For 13 elemental crystals we calculated the minimum optical phonon frequency and maximum zone-centre phonon frequency without LO shift with PBEsol, using VASP, and the results are collected in the table below.

| crystal | structure | min. optical phonon at Γ (cm⁻¹) | max. phonon at Γ, no LO shift (cm⁻¹) |
|---|---|---|---|
| Pt | Cmcm | -46.99 | 181.49 |
| Al | R-3m | -54.24 | 420.49 |
| Nb | P6/mmm | -174.83 | 201.53 |
| Ge | Ia-3 | 72.68 | 250.72 |
| Au | P6_3/mmc | 28.96 | 148.29 |
| Ag | R-3m | 59.97 | 152.34 |
| Sb | hcp | 47.16 | 77.70 |
| Rb | hcp | 18.41 | 48.11 |
| Si | R-3 | 119.50 | 482.33 |
| Al | I4_1/amd | 27.32 | 286.98 |
| Co | Fd-3m | 39.22 | 468.62 |
| Ir | Fd-3m | -131.92 | 327.15 |
| Pd | Fd-3m | -61.13 | 359.68 |

The minimum optical phonon frequency is highest for Si (119.50 cm⁻¹) and lowest for Nb (-174.83 cm⁻¹). No consistent trend links the maximum zone-centre phonon frequency without LO shift to the minimum optical phonon frequency in these data.

The table lists phonon frequencies, where a negative value marks an imaginary mode. Such a mode shows that the structure as given is not stable.